# Computed minimum direct gaps for crystals that contain arsenic

For 19 crystals that contain arsenic, the minimum direct gaps were calculated with r2SCAN using VASP and are given below. Prior relaxation of the structures used PBE. Mean atomic masses follow from the composition and are not outputs of the calculations.

| crystal | mean atomic mass (u) | minimum direct gap (eV) |
|---|---|---|
| BAsO4 (I-4) | 25.0 | 5.378 |
| Sb2AsPO8 (C2) | 39.8 | 4.004 |
| KAs4IO6 (P6/mmm) | 46.8 | 3.297 |
| Sr2BiAsO6 (I4/m) | 55.5 | 2.768 |
| Au2AsPO8 (C2) | 52.3 | 2.056 |
| K2Ca2SbAs (P4mm) | 59.2 | 1.946 |
| Al3InAsP3 (Pmm2) | 45.5 | 1.891 |
| Ga8AsP7 (F-43m) | 53.1 | 1.729 |
| Ga5AsP4 (I-4m2) | 54.7 | 1.716 |
| Al5GaAs6 (Cm) | 54.5 | 1.508 |
| AlIn2AsP2 (Imm2) | 65.6 | 1.334 |
| TiTl2As2S6 (P-3) | 72.6 | 1.275 |
| Ga4As3P (P-43m) | 66.8 | 0.941 |
| AlIn2As2P (Cm) | 72.9 | 0.931 |
| RuAs2 (Pnnm) | 83.6 | 0.920 |
| AlGaInAs3 (Imm2) | 72.7 | 0.726 |
| Ga3In3As2P4 (Cm) | 68.9 | 0.670 |
| In5AsP4 (I-4m2) | 77.3 | 0.639 |
| AlGaSbAs (Pmm2) | 73.3 | 0.562 |

The minimum direct gap spans from 0.562 eV for AlGaSbAs to 5.378 eV for BAsO4. A larger minimum direct gap mostly goes with a lower mean atomic mass. Sr2BiAsO6 departs from this trend: its minimum direct gap of 2.768 eV exceeds the 1.891 eV of Al3InAsP3, yet its mean atomic mass of 55.5 u is higher than the 45.5 u of Al3InAsP3.